This table summarizes distance to the site's neighbours and change in volume per atom of 17 point defects in crystals that contain arsenic, as computed at the GFN1-xTB level with tblite 0.8.0.

| crystal | crystal structure | defect | mean distance to neighbours (Å) | change in volume (%) |
|---|---|---|---|---|
| BAs | zinc blende | 12.5% Te | 2.20 | 3.131 |
| InAs | zinc blende | Ru-doped, cell of 32 atoms | 2.34 | −1.940 |
| Al2Ga2SbAs3 | Amm2 | Zn-doped, cell of 48 atoms | 2.59 | 0.400 |
| Al3AsP2 | Imm2 | 11.1% S | 2.43 | 1.031 |
| Al5SbAs2P2 | R3m | Zn-doped, cell of 30 atoms | 2.54 | 0.412 |
| Ga2AsP | P-4m2 | 6.25% Si, +1% biaxial strain in the (001) plane | 2.32 | 0.510 |
| Al2GaAs3 | Imm2 | 25% Si | 2.33 | −0.540 |
| In2AsP | Pmn2_1 | Se-doped, cell of 32 atoms | 2.68 | 1.072 |
| Al2Ga3As5 | Cm | P-doped, cell of 30 atoms | 2.41 | −0.433 |
| Al4AsP3 | Pm | S-doped, cell of 32 atoms | 2.43 | 1.664 |
| B6AsP5 | Cm | 10% Si | 1.98 | 1.273 |
| GaAlAs2 | Cm | Zn-doped, cell of 32 atoms | 2.55 | 0.173 |
| Al2AsP | P3m1 | Te-doped, +1.2% biaxial strain in the (0001) plane, cell of 36 atoms | 2.63 | 0.288 |
| Al3InAs3P | Cm | Mg-doped, cell of 32 atoms | 2.49 | −0.363 |
| Ga3AlAs4 | P-43m | Cd-doped, cell of 32 atoms | 2.67 | 1.093 |
| AlGa2As3 | P3m1 | Se-doped, cell of 24 atoms | 2.49 | 2.673 |
| Ga5InAs3P3 | Pm | S-doped, cell of 24 atoms | 2.54 | 1.256 |

The tabulated values show no consistent link between change in volume per atom and distance to the site's neighbours.